Calculated Young's modulus, transverse speed of sound and minimum optical phonon frequency of crystals that contain molybdenum

This memo collects calculated Young's modulus, transverse speed of sound and minimum optical phonon frequency for 14 crystals that contain molybdenum. The calculations were run with SevenNet-0 in SevenNet.

| crystal | structure | Young's modulus (GPa) | transverse speed of sound (km/s) | min. optical phonon at Γ (cm⁻¹) |
|---|---|---|---|---|
| CoCuMo2 | P4/mmm | 116.4 | 2.0 | 111.1 |
| HfMoO4 | P2_1/c | 167.3 | 2.9 | 85.1 |
| W2MoSi6 | Fmmm | 170.8 | 2.7 | 78.8 |
| ZrMo3N4 | P-3m1 | 309.9 | 3.7 | 73.7 |
| TaWMoAs3 | P3m1 | 131.1 | 2.1 | 69.5 |
| Ti3Mn4Mo | Fmmm | 162.0 | 2.9 | 65.9 |
| Mo2SiC | Pmn2_1 | 131.1 | 2.5 | 64.6 |
| Hf2MoN3 | P-3m1 | 104.8 | 1.7 | 63.7 |
| Hf3MoN4 | P-6m2 | 225.9 | 2.6 | 60.8 |
| Nb2V3Mo | R-3m | 106.9 | 2.2 | 53.2 |
| WMo2N3 | P-3m1 | 348.3 | 3.4 | 51.1 |
| CrMoN2 | P3m1 | 184.1 | 3.0 | 50.4 |
| Nb5MoN6 | Cmmm | 242.3 | 3.3 | -136.2 |
| W3MoO12 | P4/mmm | 287.1 | 4.3 | -228.7 |

In most cases, a higher Young's modulus goes together with a higher transverse speed of sound. Compare Hf3MoN4 and HfMoO4: the Young's modulus is higher for Hf3MoN4 (225.9 GPa as opposed to 167.3 GPa), yet the transverse speed of sound of Hf3MoN4 is lower, at 2.6 km/s against 2.9 km/s. The highest Young's modulus in the table belongs to WMo2N3 (348.3 GPa), and the lowest belongs to Hf2MoN3 (104.8 GPa). Taking the 6 crystals that contain nitrogen as one group, their mean Young's modulus is 235.9 GPa. The remaining crystals have a mean of 159.1 GPa.

For reading the phonon table: a negative frequency is an imaginary one, and its presence means that this form of the structure is not stable.